## Calculated maximum zone-centre phonon frequency without LO shift and mean nearest-neighbour distance of crystals of space group I4/mmm

For 12 crystals of space group I4/mmm, we report the maximum zone-centre phonon frequency without LO shift and mean nearest-neighbour distance as obtained from calculations with CHGNet 0.3.0, run in the chgnet package. The mean atomic mass listed here follows from the formula and is therefore independent of the calculations.

| crystal | max. phonon at Γ, no LO shift (cm⁻¹) | mean nearest-neighbour distance (Å) | mean atomic mass (u) |
|---|---|---|---|
| Sc4AlN5 | 656.2 | 2.125 | 28 |
| Sr2TiO4 | 522.2 | 2.130 | 41 |
| Sr2SnO4 | 613.0 | 2.165 | 51 |
| K2La2Hf3O10 | 742.5 | 2.168 | 62 |
| K2La2Sn3O10 | 675.9 | 2.170 | 51 |
| LaCo2B2 | 543.4 | 2.207 | 56 |
| La2CoO4 | 408.2 | 2.232 | 57 |
| Bi2SO2 | 405.6 | 2.510 | 96 |
| WGe2 | 200.0 | 2.664 | 110 |
| MoGe2 | 177.9 | 2.665 | 80 |
| Ba2Fe2Se2Br2O | 238.8 | 2.745 | 80 |
| MnAu2 | 129.6 | 2.807 | 150 |

The maximum zone-centre phonon frequency without LO shift ranges from 129.6 cm⁻¹ for MnAu2 up to 742.5 cm⁻¹ for K2La2Hf3O10. In general, the mean nearest-neighbour distance runs against the maximum zone-centre phonon frequency without LO shift: where the maximum zone-centre phonon frequency without LO shift is higher, the mean nearest-neighbour distance is usually smaller. An example that runs the other way is K2La2Sn3O10, whose maximum zone-centre phonon frequency without LO shift of 675.9 cm⁻¹ is higher than the 522.2 cm⁻¹ of Sr2TiO4, while its mean nearest-neighbour distance, 2.170 Å, is larger than the 2.130 Å found for Sr2TiO4. Another case of this kind involves K2La2Hf3O10 and Sc4AlN5. With 742.5 cm⁻¹, the maximum zone-centre phonon frequency without LO shift of K2La2Hf3O10 is higher than the 656.2 cm⁻¹ found for Sc4AlN5, and yet the mean nearest-neighbour distance of K2La2Hf3O10 (2.168 Å) is larger than that of Sc4AlN5 (2.125 Å). The mean maximum zone-centre phonon frequency without LO shift is 592.5 cm⁻¹ among the 4 crystals that contain lanthanum and 367.9 cm⁻¹ among the rest.